## Calculated electron affinity, minimum direct gap and ionisation energy for sheets that contain oxygen

Listed are 7 sheets that contain oxygen with their electron affinity, minimum direct gap and ionisation energy, all calculated with PBEsol as implemented in GPAW. Before these calculations, all structures had been relaxed with PBE.

\begin{tabular}{lrrr}
\hline
crystal & electron affinity (eV) & minimum direct gap (eV) & ionisation energy (eV) \\
\hline
BrO3 & 7.2 & 0.9 & 8.1 \\
IO3 & 6.2 & 1.9 & 8.1 \\
Bi2Te2O & 4.5 & 0.7 & 5.0 \\
HfO2 & 3.4 & 4.9 & 8.1 \\
ZnSnO2 & 2.6 & 2.7 & 5.1 \\
GeSnO2 & 2.5 & 2.8 & 5.0 \\
SnPbO2 & 2.0 & 2.6 & 4.4 \\
\hline
\end{tabular}

BrO3 has the largest electron affinity in the table (7.2 eV), and SnPbO2 has the smallest electron affinity (2.0 eV). As a rule, though not strictly, ionisation energies and electron affinities rise together in this table. ZnSnO2 and Bi2Te2O go against this tendency: ZnSnO2 has the higher ionisation energy (5.1 eV against 5.0 eV), yet its electron affinity is smaller (2.6 eV against 4.5 eV).